I computed the gap between filled and empty levels, change in volume per atom and substitution energy of 8 silver-doped crystals at the r2SCAN level with the unnamed plane-wave code, and the table below summarizes the values.

```
crystal       crystal structure                                                                 defect  gap between filled and empty levels (eV)  change in volume (%)  substitution energy (eV)
LaAlO3                     R-3c                                             Ag-doped, cell of 40 atoms                                      1.07                  3.60                     10.23
Si3SnO8                    Immm                                             Ag-doped, cell of 48 atoms                                      0.38                  2.97                     10.15
InN                    wurtzite                                             Ag-doped, cell of 36 atoms                                      0.00                  0.26                      4.57
MgHgS2                       Cm                                             Ag-doped, cell of 32 atoms                                      0.00                  0.17                      4.00
MgSe                   wurtzite                                             Ag-doped, cell of 48 atoms                                      0.17                  0.10                      3.82
In2Si2O7                   C2/m                                             Ag-doped, cell of 33 atoms                                      0.68                  0.05                      5.88
Cd3Hg3Te4Se2                 Cm                                             Ag-doped, cell of 24 atoms                                      0.00                 -1.24                      0.55
Zn2HgTe2Se                   Cm  Ag-doped, +4.5% biaxial strain in the (10-10) plane, cell of 24 atoms                                      0.00                 -1.38                      0.67
```

The substitution energy of Ag-doped LaAlO3 (10.23 eV) is close to that of Ag-doped Si3SnO8 (10.15 eV), whereas the gap between filled and empty levels is 1.07 eV for Ag-doped LaAlO3 and 0.38 eV for Ag-doped Si3SnO8. Looking at the substitution energies and gaps between filled and empty levels together, a higher substitution energy is mostly accompanied by a larger gap between filled and empty levels.

For Ag-doped InN and Ag-doped MgSe, the trend is reversed: Ag-doped InN has the higher substitution energy of the two (4.57 eV and 3.82 eV), but the gap between filled and empty levels of Ag-doped InN (0.00 eV) is smaller than that of Ag-doped MgSe (0.17 eV). Of the crystals in the table, 3 contain oxygen. Their mean gap between filled and empty levels is 0.71 eV, while that of the others is 0.03 eV.